Summary of volume per atom, lattice parameter c and density for crystals of the NiAs type

Below are the volume per atom, lattice parameter c and density of 19 crystals of the NiAs type, as calculated using PET-OMat-S in UPET.

```
crystal  volume per atom (Å³)   c (Å)  density (g/cm³)
CdTe                    29.28  7.1332              6.8
InSe                    26.59  7.2587              6.1
AgTe                    25.52  5.8838              7.7
ZnTe                    24.20  6.6700              6.6
YS                      21.70  6.8770              4.6
CdS                     21.18  6.4758              5.7
ZnSe                    19.55  6.1697              6.1
FeSb                    17.48  5.0018              8.4
TiSe                    17.23  6.7359              6.1
CrAs                    16.47  5.6771              6.4
MnAs                    15.82  5.2692              6.8
InN                     13.47  5.7140              7.9
NiS                     13.33  5.1807              5.7
CoS                     12.54  5.1828              6.0
CoSi                    12.45  5.0128              5.8
CrP                     12.29  6.0156              5.6
NiB                      8.52  3.3872              6.8
SiC                      8.48  4.7563              3.9
CrN                      8.22  5.1216              6.7
```

No clear trend links density with volume per atom across these crystals. The density follows from the mean atomic mass (in u) divided by the volume per atom (in Å³), multiplied by 1.6605 to convert to g/cm³. For density, the extremes are FeSb at 8.4 g/cm³ and SiC at 3.9 g/cm³, the former being the highest and the latter the lowest in the table. Although the density of ZnTe (6.6 g/cm³) is close to that of CrN (6.7 g/cm³), their volumes per atom differ markedly: 24.20 Å³ against 8.22 Å³.